We calculated the formation energy and band gap of 7 crystals of space group Immm with rev-vdW-DF2, running the calculations in VASP 6.6.1. The table gathers the results. Note the difference in origin: the mean atomic mass follows from the formula, not from the calculations.

```
crystal	formation energy (eV/atom)	band gap (eV)	mean atomic mass (u)
In3Sb2N	0.16	0.000	100
Ga3Sb2N	0.07	0.000	78
Al3Sb2N	-0.18	0.000	56
TaI2Cl2	-1.17	1.012	101
NbI2Cl2	-1.18	0.882	84
Ca2MgS3	-2.08	2.546	33
ZnSn2F6	-2.30	3.009	46
```

- Sort the rows by formation energy and the band gap mostly drops as you go, so a higher formation energy usually means a smaller band gap.
- Not every pair follows this rule. TaI2Cl2 has a higher formation energy than NbI2Cl2 (−1.17 eV/atom against −1.18 eV/atom), yet its band gap is larger: 1.012 eV against 0.882 eV.
- The highest formation energy belongs to In3Sb2N (0.16 eV/atom), the lowest to ZnSn2F6 (−2.30 eV/atom).
- In Al3Sb2N −0.18 eV/atom, Ga3Sb2N 0.07 eV/atom, In3Sb2N 0.16 eV/atom, a single element is replaced by the next one down its group each time, and the formation energy goes up with each replacement.
- The 3 crystals that contain antimony have a mean formation energy of 0.02 eV/atom. For the others the mean is −1.68 eV/atom.